The table below lists the band gap and effective electron mass of 17 crystals that contain selenium, calculated with r2SCAN+D4 in VASP. Structural relaxation was carried out separately, with r2SCAN+D3(BJ), before the present calculations.

| crystal | structure | band gap (eV) | electron mass (mₑ) |
|---|---|---|---|
| BiSb3Te5Se | Cm | 0.322 | 0.14 |
| Ga3InTe2SeS | Cm | 0.672 | 0.17 |
| Ga2In2Te2SeS | Cm | 0.710 | 0.14 |
| Sb2TeSeS | R3m | 0.752 | 0.14 |
| BiSbTeSe2 | R3m | 0.767 | 0.13 |
| GaIn3Te2SeS | Cm | 0.792 | 0.13 |
| In6Se5S | Cm | 0.886 | 0.13 |
| Ga4Te2SeS | Cm | 0.887 | 0.22 |
| Ga3In3Te2Se4 | Cm | 0.904 | 0.14 |
| GaIn3Se3S | Cm | 0.950 | 0.15 |
| In4TeSeS2 | Cm | 1.003 | 0.16 |
| Ga5In3Se6S2 | P3m1 | 1.220 | 0.15 |
| Al4Se3S | P3m1 | 1.509 | 0.49 |
| In4SeS3 | P1 | 1.532 | 0.30 |
| GaInSeS | Cm | 1.551 | 0.27 |
| BiSeBr | Pnma | 1.901 | 0.33 |
| La2SeCl2F2 | R-3m | 3.069 | 0.90 |

La2SeCl2F2 shows the largest band gap, 3.069 eV, whereas BiSb3Te5Se shows the smallest, 0.322 eV. There is a general tendency for the effective electron mass to be larger in crystals whose band gap is larger. Ga3In3Te2Se4 and Ga3InTe2SeS run against this tendency. Ga3In3Te2Se4 has the larger band gap of the two (0.904 eV against 0.672 eV), yet its effective electron mass is smaller (0.14 mₑ against 0.17 mₑ). For the 9 entries that contain tellurium, the band gap averages 0.757 eV. The remaining entries average 1.577 eV.